## Computed minimum direct gap and electron affinity of films with (100) faces

The table lists minimum direct gap and electron affinity for 6 films with (100) faces, calculated at the HSE06+D3(BJ) level with the unnamed plane-wave code. Before these calculations, all structures had been relaxed with PBEsol.

| crystal | crystal structure | film | minimum direct gap (eV) | electron affinity (eV) |
|---|---|---|---|---|
| TiCdCu2S4(100) | I-42m | 13.6 Å | 1.5 | 5.7 |
| BiVO4(100) | P4/nbm | 11.2 Å | 2.8 | 5.0 |
| Zr4P4C(100) | I4/mmm | 9.2 Å | 0.2 | 4.3 |
| Sc4InN5(100) | C2/m | 18.4 Å | 1.1 | 3.2 |
| Sc5AlN6(100) | C2/m | 19.9 Å | 1.0 | 2.8 |
| ZrTiO4(100) | Pmn2_1 | 3.9 Å | 5.9 | 2.7 |

The electron affinity of TiCdCu2S4(100), 5.7 eV, is the largest electron affinity listed, while that of ZrTiO4(100), 2.7 eV, is the smallest electron affinity. Knowing the minimum direct gap of a crystal here says little about its electron affinity.